# Calculated change in volume per atom and distance to the site's neighbours of point defects in crystals that contain magnesium

For 18 point defects in crystals that contain magnesium, the table gives change in volume per atom and distance to the site's neighbours as calculated with PBEsol in Quantum ESPRESSO 7.5.

```
crystal      crystal structure                                                              defect  change in volume (%)  mean distance to neighbours (Å)
MgZn2CdO4                   Pm                                          Ga-doped, cell of 32 atoms                  0.57                           1.8912
MgNi2O4                 I4_1/a                                                              25% Mn                  1.11                           1.8994
MgGeN2                    P3m1  Sb-doped, +2% biaxial strain in the (0001) plane, cell of 36 atoms                  0.66                           1.9343
Mg2C3                     Pnnm                                                             8.33% O                  1.03                           1.9602
Ba3MgNb2O9               P-3m1                                                              25% Ti                 -0.79                           1.9903
MgZnCdO3                  P3m1  Cu-doped, −1% biaxial strain in the (0001) plane, cell of 24 atoms                  0.03                           2.1349
Mg2TiGeO6                   R3                                          Sb-doped, cell of 40 atoms                  3.50                           2.2473
Mg5ZnO6                   C2/m                                           P-doped, cell of 24 atoms                  8.35                           2.3377
Mg4ZnO5                   C2/m                                                               20% F                  8.60                           2.3411
MgCd2HgTe4                  Cm                                                              25% Cu                 -4.46                           2.5722
MgSnAs2                    R3m                                                              25% In                  1.75                           2.6416
MgCuSb            half-Heusler                                                            12.5% Ag                 -0.37                           2.6631
MgZnSe2                   P3m1                                                            16.7% Sb                  2.85                           2.7541
MgCd4Te5                 I-4m2                                                              20% Sb                 -1.01                           2.8076
MgInBr3                   Pnma                                                            8.33% Te                  0.10                           2.9017
Mg3Cd3Te5Se               P3m1                                          Sb-doped, cell of 36 atoms                  1.53                           3.0188
Mg2ZnCdS4                 R-3m                                                              25% Cl                 14.98                           3.0405
CaMg2                 P6_3/mmc                                          Hf-doped, cell of 36 atoms                 -2.49                           3.5261
```

No clear link between the change in volume per atom and the distance to the site's neighbours can be seen here.